I ran PBEsol calculations in VASP 6.6.1 for 10 crystals that contain barium, and the table collects the resulting volume per atom and density. Unlike the other values, the mean atomic mass comes straight from the chemical formula.

| crystal | structure | mean atomic mass (u) | volume per atom (Å³) | density (g/cm³) |
|---|---|---|---|---|
| Ba2TaBiO6 | R-3 | 76.1 | 15.673 | 8.1 |
| Ba2VBiO6 | P4/mmm | 63.1 | 14.596 | 7.2 |
| BaSrMo2O6 | P4/mmm | 51.3 | 12.680 | 6.7 |
| BaTiO3 | R3m | 46.6 | 12.856 | 6.0 |
| Ba3Nb2SnO9 | P6_3/mmc | 57.4 | 15.990 | 6.0 |
| BaFeTeS | Pmm2 | 88.2 | 25.585 | 5.7 |
| BaSr3Cu4O8 | Cm | 48.9 | 14.627 | 5.6 |
| BaSrSn2Se6 | Imm2 | 93.6 | 28.471 | 5.5 |
| BaSnTeS | Pmm2 | 103.9 | 33.082 | 5.2 |
| BaTiS3 | P6_3/mmc | 56.3 | 21.826 | 4.3 |

The largest volume per atom in the table belongs to BaSnTeS, at 33.082 Å³, and the smallest to BaSrMo2O6, at 12.680 Å³. Crystals with a higher mean atomic mass mostly turn out to have a larger volume per atom as well.

The rule does not hold for Ba2TaBiO6 compared with BaTiS3. Its mean atomic mass is higher (76.1 u versus 56.3 u), but its volume per atom is smaller (15.673 Å³ versus 21.826 Å³). On average, the volume per atom is 14.404 Å³ for the 6 crystals that contain oxygen and 27.241 Å³ for the rest.